## Crystals that contain oxygen: electronic permittivity and minimum direct gap

We calculated the electronic permittivity and minimum direct gap of 15 crystals that contain oxygen with AM05 in VASP 6.6.1, and the results are listed below. Before these calculations, all structures were relaxed with r2SCAN. The mean atomic mass is not a result of the calculations. It follows directly from the formula.

| crystal | structure | electronic relative permittivity | mean atomic mass (u) | minimum direct gap (eV) |
|---|---|---|---|---|
| Ba2CuO2F | R-3m | 3.63 | 65 | 2.3 |
| WSnO5 | Cc | 5.74 | 55 | 1.6 |
| TeO2 | P2_12_12_1 | 4.89 | 53 | 3.2 |
| Hf2SiSnO8 | I-4m2 | 4.26 | 53 | 3.6 |
| Lu2Si2O7 | C2/m | 3.28 | 47 | 4.8 |
| TaNbGa2O8 | P2 | 5.29 | 45 | 3.3 |
| AlCdNO | Pmc2_1 | 5.21 | 42 | 1.6 |
| ZrO2 | P4_2/nmc | 5.54 | 41 | 4.1 |
| Sc2TaNbO8 | P2 | 5.32 | 41 | 3.6 |
| SrO2 | Cmcm | 2.81 | 40 | 3.0 |
| La2YAl3O9 | P-3m1 | 4.78 | 39 | 3.4 |
| SeO2 | P2_12_12_1 | 3.98 | 37 | 3.4 |
| SrCaTi2O6 | I-42m | 6.43 | 32 | 2.1 |
| ZnAlNO | Pmc2_1 | 4.49 | 31 | 2.4 |
| CaAlNO | Pmc2_1 | 4.25 | 24 | 2.4 |

Sorting by electronic permittivity leaves the minimum direct gap scattered without a clear pattern. With electronic permittivity values of 5.29 and 5.21, TaNbGa2O8 and AlCdNO are hard to tell apart, but their minimum direct gap of 3.3 eV and 1.6 eV sets them clearly apart.

Calculations of this kind do not tell us whether all of these crystals can actually be made. Some of them exist only on paper.